# Band gap and surface energy of films with (11-20) faces

The following table covers 11 films with (11-20) faces and gives their band gap and surface energy as calculated with LDA in VASP 6.6.1.

```
crystal        crystal structure   film  band gap (eV)  surface energy (J/m²)
ZnTe(11-20)             wurtzite  8.5 Å            2.1                  0.384
GaSb(11-20)             wurtzite  8.5 Å            0.9                  0.580
LiBSe2(11-20)               P3m1  3.5 Å            2.2                 -0.011
Ga2AsP(11-20)                R3m  3.9 Å            1.6                  0.716
ZnCu(11-20)                 R-3m  3.9 Å            0.0                  1.663
Hg2TeS(11-20)                R3m  8.7 Å            0.6                  0.203
ZrTiN2(11-20)               R-3m  7.7 Å            0.0                  3.098
ZrB2(11-20)               P6/mmm  4.7 Å            0.0                  3.811
CoAg(11-20)              WC type  9.2 Å            0.0                  1.320
Al4C3(11-20)                R-3m  6.6 Å            1.4                  2.067
AlBAs2(11-20)                R3m  5.5 Å            0.4                  0.728
```

At 3.811 J/m², the surface energy of ZrB2(11-20) is the highest in the set. LiBSe2(11-20) has the lowest, -0.011 J/m². Crystals with a higher surface energy mostly have a smaller band gap. Compare Ga2AsP(11-20) and Hg2TeS(11-20). The surface energy of Ga2AsP(11-20) is higher, 0.716 J/m² against 0.203 J/m², yet its band gap of 1.6 eV is larger than the 0.6 eV of Hg2TeS(11-20). The surface energy hardly separates Ga2AsP(11-20) (0.716 J/m²) from AlBAs2(11-20) (0.728 J/m²), while the band gap does: 1.6 eV against 0.4 eV.